Results for crystals of space group P4/nmm: bulk modulus, Poisson's ratio, volume per atom and Debye temperature

Here we have 9 crystals of space group P4/nmm. Their bulk modulus, Poisson's ratio, volume per atom and Debye temperature were computed with MACE-MPA-0, using MACE.

| crystal | bulk modulus (GPa) | Poisson's ratio | volume per atom (Å³) | elastic Debye temperature (K) |
|---|---|---|---|---|
| ScInN2 | 165.10 | 0.24 | 12.3 | 574.7 |
| KLaGeO4 | 99.49 | 0.27 | 14.2 | 439.0 |
| Co2Ni | 208.92 | 0.29 | 10.9 | 505.4 |
| HfNiGe | 148.47 | 0.30 | 15.8 | 333.6 |
| CoCu | 142.33 | 0.30 | 11.5 | 402.5 |
| Ta2Ni3 | 178.07 | 0.31 | 13.8 | 336.7 |
| NiPd | 179.66 | 0.33 | 13.3 | 366.4 |
| FeAgAs | 109.83 | 0.38 | 15.4 | 247.3 |
| VNiPt | 150.98 | 0.43 | 15.1 | 187.5 |

There is a clear tendency in the table for a larger volume per atom to come with a lower Debye temperature. The tendency does not hold for KLaGeO4 compared with NiPd. Although the volume per atom of KLaGeO4 is larger, at 14.2 Å³ against 13.3 Å³, its Debye temperature of 439.0 K is higher than the 366.4 K of NiPd. The largest volume per atom in the table belongs to HfNiGe (15.8 Å³), the smallest to Co2Ni (10.9 Å³).